Table of Young's modulus, maximum zone-centre phonon frequency without LO shift, elastic constant C44 and formation energy for crystals that contain tantalum

The table below lists the Young's modulus, maximum zone-centre phonon frequency without LO shift, elastic constant C44 and formation energy of 10 crystals that contain tantalum, all calculated with PBEsol in the unnamed plane-wave code.

| crystal | structure | Young's modulus (GPa) | max. phonon at Γ, no LO shift (cm⁻¹) | C44 (GPa) | formation energy (eV/atom) |
|---|---|---|---|---|---|
| TaNbTe8 | P422 | 54 | 220.4 | 11 | -0.3052 |
| TiTaCu2 | Heusler | 81 | 235.6 | 59 | 0.0809 |
| ZrTaCu2 | P-6m2 | 110 | 210.8 | 45 | 0.2353 |
| Ta3Pd2 | I4/mmm | 182 | 186.9 | 110 | -0.3072 |
| SrCaTa2O6 | P4/mmm | 190 | 712.7 | 35 | -2.8999 |
| Ba2ZrTaO6 | Fm-3m | 237 | 764.8 | 73 | -3.1937 |
| TiTa2Si2 | P4/mbm | 335 | 496.7 | 159 | -0.7422 |
| Ta2Nb2C3 | R3m | 388 | 697.6 | 123 | -0.6151 |
| HfTaNbC3 | I4mm | 528 | 645.6 | 185 | -0.7818 |
| TaNbVC3 | I4mm | 530 | 750.7 | 174 | -0.5716 |

Crystals with a higher Young's modulus mostly show a higher elastic constant C44 as well, with some exceptions. One exception is SrCaTa2O6 against TiTaCu2: SrCaTa2O6 has the higher Young's modulus (190 GPa against 81 GPa), yet its elastic constant C44 is lower, at 35 GPa compared with 59 GPa.